The table below lists degree of spin polarisation near the Fermi level and formation energy for 18 crystals of space group P4/mmm, all calculated with PBE in VASP.

```json
[
  {"crystal": "Ti4NiIr5", "degree of spin polarisation (%)": 6.03, "formation energy (eV/atom)": -0.7021},
  {"crystal": "Co4CuPd", "degree of spin polarisation (%)": 78.41, "formation energy (eV/atom)": 0.7328},
  {"crystal": "SrZrTi2O6", "degree of spin polarisation (%)": 10.70, "formation energy (eV/atom)": -2.7849},
  {"crystal": "Mn4Zn3Au", "degree of spin polarisation (%)": 33.47, "formation energy (eV/atom)": 0.0567},
  {"crystal": "Fe2PdIr", "degree of spin polarisation (%)": 2.60, "formation energy (eV/atom)": -0.0236},
  {"crystal": "TiTaCo6", "degree of spin polarisation (%)": 59.44, "formation energy (eV/atom)": -0.2430},
  {"crystal": "TiNbSn2O6", "degree of spin polarisation (%)": 4.14, "formation energy (eV/atom)": -2.0857},
  {"crystal": "Ba2VAlSe6", "degree of spin polarisation (%)": 49.45, "formation energy (eV/atom)": -1.0665},
  {"crystal": "TiNbAl2Co4", "degree of spin polarisation (%)": 91.20, "formation energy (eV/atom)": -0.5318},
  {"crystal": "FeAuPd6", "degree of spin polarisation (%)": 33.50, "formation energy (eV/atom)": -0.0886},
  {"crystal": "FeNiIr2", "degree of spin polarisation (%)": 12.07, "formation energy (eV/atom)": -0.0279},
  {"crystal": "CsLiCoF4", "degree of spin polarisation (%)": 100.00, "formation energy (eV/atom)": -2.2436},
  {"crystal": "LaVSO2", "degree of spin polarisation (%)": 45.91, "formation energy (eV/atom)": -2.1936},
  {"crystal": "La2FeCoO6", "degree of spin polarisation (%)": 67.17, "formation energy (eV/atom)": -2.3110},
  {"crystal": "FeCoNi6", "degree of spin polarisation (%)": 77.01, "formation energy (eV/atom)": -0.0294},
  {"crystal": "Fe5Co4Pd", "degree of spin polarisation (%)": 58.17, "formation energy (eV/atom)": -0.0432},
  {"crystal": "Mn2NiAg", "degree of spin polarisation (%)": 55.86, "formation energy (eV/atom)": 0.1286},
  {"crystal": "Co2NiCu3", "degree of spin polarisation (%)": 59.59, "formation energy (eV/atom)": 0.1339}
]
```

- Sorting by degree of spin polarisation near the Fermi level leaves the formation energy column without any clear trend.
- On average, the formation energy is -2.3438 eV/atom for the 4 crystals that contain oxygen and -0.2820 eV/atom for the others.
- The formation energy runs from -2.7849 eV/atom for SrZrTi2O6 up to 0.7328 eV/atom for Co4CuPd.